6 crystals of three elements listed. Their bulk modulus and density of states near the Fermi level were calculated with LDA, run in Quantum ESPRESSO. Not computed: mean atomic mass. It is fixed by the formula.

```
crystal	structure	bulk modulus (GPa)	DOS within 0.2 eV of the Fermi level (states/eV per atom)	mean atomic mass (u)
Co2IrSi3	P4/mmm	263	0.658	66
NaMoSe3	cubic perovskite	78	0.707	71
LiPd2Ge	Heusler	157	0.436	73
BaTaO3	cubic perovskite	213	0.221	73
LiIn2Rh	Heusler	118	0.348	85
RuWSi	half-Heusler	252	0.136	104
```

Crystals with a higher density of states near the Fermi level mostly have a lower mean atomic mass. Not without exceptions. Not all pairs follow. For NaMoSe3, density of states near the Fermi level is 0.707 states/eV per atom and mean atomic mass is 71 u. For Co2IrSi3, density of states near the Fermi level is 0.658 states/eV per atom and mean atomic mass is 66 u. So the higher density of states near the Fermi level comes with the higher mean atomic mass here.